**Calculated minimum direct gap, mean nearest-neighbour distance and ionisation energy of films that contain phosphorus**

Using VASP 6.6.1 with r2SCAN, the minimum direct gap, mean nearest-neighbour distance and ionisation energy were calculated for 17 films that contain phosphorus, and the table below gives the values.

| crystal | crystal structure | film | minimum direct gap (eV) | mean nearest-neighbour distance (Å) | ionisation energy (eV) |
|---|---|---|---|---|---|
| AlGa2As2P(010) | Imm2 | 17.8 Å | 1.82 | 2.39 | 5.4 |
| Ga3InAs2P2(010) | Cm | 10.0 Å | 1.40 | 2.39 | 5.3 |
| Mg3P2(111) | Pn-3m | 10.4 Å | 1.77 | 2.53 | 4.3 |
| KZnP(11-20) | P6_3/mmc | 4.0 Å | 1.78 | 2.54 | 3.2 |
| AlB3P2N2(010) | Cm | 6.1 Å | 1.45 | 1.65 | 5.0 |
| AlGa3InP5(11-20) | R3m | 3.9 Å | 2.43 | 2.30 | 5.9 |
| AlGaAsP(11-20) | P3m1 | 3.9 Å | 2.36 | 2.33 | 5.9 |
| Al2GaAs2P(010) | Imm2 | 11.9 Å | 1.98 | 2.39 | 5.5 |
| AlInSbP(11-20) | R3m | 10.8 Å | 1.15 | 2.47 | 5.2 |
| In3As2P(100) | I-4m2 | 4.3 Å | 1.81 | 2.54 | 5.3 |
| AlGaIn3P5(11-20) | R3m | 4.0 Å | 2.42 | 2.37 | 5.8 |
| Ga5Sb2As2P(11-20) | R3m | 4.1 Å | 1.83 | 2.43 | 5.3 |
| GaInP2(11-20) | P3m1 | 8.0 Å | 2.13 | 2.38 | 5.6 |
| AlGaInP3(010) | Cm | 3.9 Å | 2.46 | 2.32 | 5.9 |
| K4HgP2(11-20) | R-3m | 8.4 Å | 0.64 | 2.84 | 2.8 |
| Ga2PN(11-20) | R3m | 5.3 Å | 1.09 | 2.01 | 5.4 |
| In5As4P(11-20) | R3m | 8.6 Å | 1.24 | 2.60 | 5.2 |

Among these crystals, the largest minimum direct gap belongs to AlGaInP3(010) (2.46 eV) and the smallest minimum direct gap to K4HgP2(11-20) (0.64 eV). A tendency can be seen for the ionisation energy to be higher in crystals whose minimum direct gap is larger.

KZnP(11-20) and Ga2PN(11-20) run against this tendency: the minimum direct gap of KZnP(11-20) is larger (1.78 eV against 1.09 eV), yet its ionisation energy is lower (3.2 eV against 5.4 eV). Averaged over the 10 crystals that contain gallium, the minimum direct gap is 1.99 eV. For the remaining crystals the mean is 1.41 eV.